# Transverse speed of sound, mean nearest-neighbour distance and elastic constant C13, crystals that contain silver

Calculated with r2SCAN in the unnamed code: transverse speed of sound, mean nearest-neighbour distance and elastic constant C13 for 17 crystals that contain silver. Calculations like these say nothing on whether all the crystals can be made. Some of them exist only on paper.

| crystal | structure | transverse speed of sound (km/s) | mean nearest-neighbour distance (Å) | C13 (GPa) |
|---|---|---|---|---|
| Ca2AlAgTe4 | I-42m | 1.01 | 2.769 | 30.7 |
| AlNi2AgTe4 | I-42m | 1.44 | 2.533 | 56.6 |
| InAgSe2 | P-4m2 | 1.56 | 2.625 | 45.4 |
| Ag2F | CdI2 type | 1.57 | 2.465 | 85.0 |
| GaAg2BSe4 | I-4 | 1.60 | 2.267 | 57.0 |
| GaInAg2Te4 | I-4 | 1.64 | 2.704 | 37.6 |
| GaInAg2Se4 | I-4 | 1.65 | 2.504 | 47.8 |
| ZnAg2SiSe4 | I-4 | 1.72 | 2.404 | 50.2 |
| GaInAg2S4 | I-4 | 1.91 | 2.380 | 56.3 |
| NiCu2Ag | I4/mmm | 2.23 | 2.592 | 143.9 |
| AlCu2Ag | P-3m1 | 2.36 | 2.595 | 84.1 |
| AlCuAgIr | P3m1 | 2.43 | 2.569 | 98.4 |
| AgRh2Ru | P3m1 | 2.54 | 2.646 | 144.2 |
| Ti3Co4Ag | R-3m | 2.58 | 2.453 | 134.6 |
| AgMo3 | P4/mmm | 2.59 | 2.715 | 156.1 |
| LiTaNbAgO6 | R3 | 2.78 | 1.971 | 73.9 |
| Al4Co2AgRu | I4/mmm | 3.80 | 2.480 | 138.7 |

The highest elastic constant C13 belongs to AgMo3 (156.1 GPa), the lowest elastic constant C13 to Ca2AlAgTe4 (30.7 GPa). Crystals with a higher transverse speed of sound mostly have a higher elastic constant C13, with some exceptions.

LiTaNbAgO6 and NiCu2Ag go against this: LiTaNbAgO6 has the higher transverse speed of sound (2.78 km/s against 2.23 km/s) but the lower elastic constant C13 (73.9 GPa against 143.9 GPa). The 3 crystals that contain tellurium have a mean elastic constant C13 of 41.6 GPa, the rest 94.0 GPa.